Calculated defect formation energy, maximum shift of a host atom and outward shift of the neighbours of point defects in crystals that contain tin

For 10 point defects in crystals that contain tin, the defect formation energy, maximum shift of a host atom and outward shift of the neighbours were calculated with MACE-MPA-0 in MACE. The values are collected in the following table.

| crystal | crystal structure | defect | defect formation energy (eV) | max. shift of a host atom (Å) | mean outward shift of neighbours (Å) |
|---|---|---|---|---|---|
| Pt2Sn3 | P6_3/mmc | Sn-on-Pt antisite, cell of 30 atoms | 2.62 | 0.26 | 0.17 |
| Si3Sn | P3m1 | Sn vacancy, cell of 35 atoms | 2.13 | 0.69 | -0.49 |
| Cu2HgSnS4 | I-42m | S-on-Sn antisite, cell of 32 atoms | 2.52 | 0.30 | -0.04 |
| HfZn2SnO6 | R3 | Hf vacancy, cell of 39 atoms | 15.32 | 0.52 | 0.15 |
| Si3Ge4Sn | Amm2 | Si-on-Sn antisite, −2% biaxial strain in the (001) plane, cell of 32 atoms | -0.34 | 0.20 | -0.18 |
| SiGeSn2O8 | Pmmm | Ge-on-Sn antisite (site 2 of 2), cell of 24 atoms | 0.30 | 0.12 | -0.09 |
| Mg2Sn | P-62m | Mg vacancy (next to 6 Mg and 6 Sn), cell of 35 atoms | 0.29 | 0.09 | -0.03 |
| Si3SnO8 | C2/m | O vacancy (next to 2 Si and 1 Sn), cell of 47 atoms | 5.11 | 0.35 | 0.02 |
| Ge5SnN8 | F-43m | Ge vacancy (6-fold site), cell of 27 atoms | 6.33 | 0.31 | 0.21 |
| FeRu2Sn | Heusler | Sn-on-Ru antisite, cell of 32 atoms | 1.88 | 0.15 | 0.10 |

Among these crystals, the Ge vacancy in Ge5SnN8 has the largest outward shift of the neighbours, at 0.21 Å, and the Sn vacancy in Si3Sn the smallest, at -0.49 Å. In general, a higher defect formation energy goes with a larger outward shift of the neighbours, although the trend is not strict.

The Sn vacancy in Si3Sn and the Mg vacancy in Mg2Sn run against this tendency. The Sn vacancy in Si3Sn has the higher defect formation energy of the two (2.13 eV and 0.29 eV), while its outward shift of the neighbours is smaller (-0.49 Å and -0.03 Å). Of the crystals in the table, 4 contain silicon. Their mean outward shift of the neighbours is -0.18 Å, against 0.09 Å for the others.